Table of elastic constant C11, elastic constant C13 and density for crystals that contain niobium

Unnamed-code calculations at the PBE+D3(BJ) level gave the elastic constant C11, elastic constant C13 and density of the 8 crystals that contain niobium listed here.

| crystal | structure | C11 (GPa) | C13 (GPa) | density (g/cm³) |
|---|---|---|---|---|
| NbWTeS3 | P3m1 | 78.44 | 22.7 | 7.2 |
| Nb2Mo2O11 | R-3m | 145.48 | 25.6 | 3.9 |
| NbSe2 | CdI2 type | 149.95 | 18.4 | 6.7 |
| Nb2SnS6 | P-3m1 | 153.83 | 12.7 | 4.6 |
| Nb2SeS3 | P3m1 | 169.68 | 11.5 | 5.1 |
| NbMoSe2S2 | P3m1 | 180.85 | 11.8 | 5.9 |
| NbWSeS3 | P3m1 | 202.43 | 9.7 | 6.7 |
| NbWMo2S8 | P-6m2 | 221.68 | 9.9 | 5.7 |

Where the elastic constant C13 is higher, the elastic constant C11 is mostly lower. One exception: Nb2Mo2O11 has a higher elastic constant C13 than NbWTeS3 (25.6 GPa against 22.7 GPa), while its elastic constant C11 is higher (145.48 GPa against 78.44 GPa). NbWMo2S8 has the highest elastic constant C11 in the table (221.68 GPa), and NbWTeS3 has the lowest (78.44 GPa).